## Electron–phonon coupling constant, phonon-limited resistivity at 300 K, mean nearest-neighbour distance and product of resistivity and mean free path across a set of crystals that contain niobium

The table below lists the electron–phonon coupling constant, phonon-limited resistivity at 300 K, mean nearest-neighbour distance and product of resistivity and mean free path of 7 crystals that contain niobium, all calculated with r2SCAN in the unnamed code.

| crystal | structure | electron–phonon coupling λ | resistivity from phonons at 300 K (μΩ cm) | mean nearest-neighbour distance (Å) | resistivity × mean free path (×10⁻¹⁶ Ω m²) |
|---|---|---|---|---|---|
| NbMo2 | P4/mmm | 0.27 | 4.9 | 2.7568 | 7.574 |
| TiNbSi3Ge | C2 | 0.20 | 12.6 | 2.5581 | 21.224 |
| TiNbMo2 | F-43m | 0.66 | 13.4 | 2.7602 | 5.303 |
| NbAu3 | P4/mmm | 0.41 | 13.7 | 2.8870 | 9.554 |
| Nb2GaC | R3m | 0.43 | 20.5 | 2.3429 | 13.021 |
| Nb3Cu | Cmmm | 0.62 | 21.0 | 2.7070 | 8.574 |
| NbVN2 | P-6m2 | 0.20 | 22.1 | 2.1221 | 21.830 |

Sorting the crystals by mean nearest-neighbour distance reveals a general tendency for the product of resistivity and mean free path to be smaller where the mean nearest-neighbour distance is larger. The trend does not hold for every pair. For NbAu3 the mean nearest-neighbour distance is 2.8870 Å, larger than the 2.7568 Å of NbMo2, but the product of resistivity and mean free path of NbAu3 is 9.554 ×10⁻¹⁶ Ω m², which is larger than the 7.574 ×10⁻¹⁶ Ω m² found for NbMo2. Among all entries, the largest mean nearest-neighbour distance is found for NbAu3 and the smallest mean nearest-neighbour distance for NbVN2, with values of 2.8870 Å and 2.1221 Å respectively.